This exercise uses 6 crystals of three elements. Their densities of states near the Fermi level come from calculations with LDA in GPAW 26.7.0. The crystal structures were relaxed beforehand with PBEsol. Unlike the other values, the mean atomic mass follows directly from the formula.

```
crystal,structure,mean atomic mass (u),DOS within 0.2 eV of the Fermi level (states/eV per atom)
NbGaP,P-62m,64.53,0.51
HfTi2C2,P6_3/mmc,59.65,0.42
Mg2CuSn,F-43m,57.72,0.42
NbSbS4,Cmmm,57.15,0.30
GaInO2,R3m,54.14,0.12
TiMoS3,P2_1/m,48.00,0.34
```

As a rule, the density of states near the Fermi level is higher in the crystals whose mean atomic mass is higher. The rule is not strict. Compare NbSbS4 and TiMoS3. The mean atomic mass is higher for NbSbS4, 57.15 u against 48.00 u. Still, the density of states near the Fermi level of NbSbS4 is lower, 0.30 states/eV per atom against 0.34 states/eV per atom. Of all the crystals, NbGaP has the highest density of states near the Fermi level. It is 0.51 states/eV per atom. At the other end stands GaInO2, with 0.12 states/eV per atom.